We ran PBE calculations in VASP for 13 point defects in crystals that contain phosphorus and report their distance to the site's neighbours and change in volume per atom in the following table.

```
crystal    crystal structure                      defect  mean distance to neighbours (Å)  change in volume (%)
RuAsP                 Pmn2_1  Re-doped, cell of 24 atoms                             2.45                 0.744
AlInP2                 P-4m2                      25% Ge                             2.59                 3.542
Ga2InBP4                P3m1  Cd-doped, cell of 32 atoms                             2.49                -0.899
Ga2InSb2P               P3m1  Ge-doped, cell of 24 atoms                             2.51                -2.734
CuSi2P3                 P3m1  As-doped, cell of 24 atoms                             2.43                 1.384
Al2AsP                    Pm                     8.33% S                             2.48                -0.345
Al3GaPN3                P3m1  In-doped, cell of 32 atoms                             2.17                 1.745
InBPN                    R3m                     14.3% S                             2.22                 1.048
AlInSbP                  R3m  Ge-doped, cell of 28 atoms                             2.59                 0.887
Ga3Sb2P                 P3m1                    16.7% Hg                             2.59                 2.960
AlGaPN                   R3m  Sn-doped, cell of 28 atoms                             2.34                 2.687
GaIn2As2P               Imm2  Ti-doped, cell of 30 atoms                             2.51                -1.112
AlBP2                     Pm   S-doped, cell of 24 atoms                             2.38                 1.097
```

The change in volume per atom ranges from -2.734 % for Ge-doped Ga2InSb2P to 3.542 % for AlInP2 with 25% Ge. No clear tendency links the change in volume per atom to the distance to the site's neighbours in this table.